**Crystals of three elements: calculated minimum optical phonon frequency and density of states near the Fermi level**

For 10 crystals of three elements, we calculated the minimum optical phonon frequency and density of states near the Fermi level with HSE06, using the unnamed code. The results are collected in the table below.

| crystal | structure | min. optical phonon at Γ (cm⁻¹) | DOS within 0.2 eV of the Fermi level (states/eV per atom) |
|---|---|---|---|
| Y3InN | Pm-3m | 115 | 0.35 |
| BaPtSi3 | I4mm | 120 | 0.29 |
| LuWO4 | Cmmm | 57 | 0.36 |
| Ti4C3N | Pm-3m | 305 | 0.16 |
| ScWO4 | Cmmm | 118 | 0.09 |
| HfCu2P2 | P-3m1 | 106 | 0.08 |
| InNi3N | Pm-3m | 153 | 0.17 |
| Er3InN | Pm-3m | 109 | 0.34 |
| Sc3InN | Pm-3m | 156 | 0.40 |
| BaNbO3 | cubic perovskite | 134 | 0.21 |

Within this table, the density of states near the Fermi level and the minimum optical phonon frequency show no clear relation. Averaged over the 4 crystals that contain indium, the density of states near the Fermi level is 0.32 states/eV per atom. For the remaining crystals, the average is 0.20 states/eV per atom. The values of the density of states near the Fermi level span a range between HfCu2P2, at 0.08 states/eV per atom, and Sc3InN, at 0.40 states/eV per atom.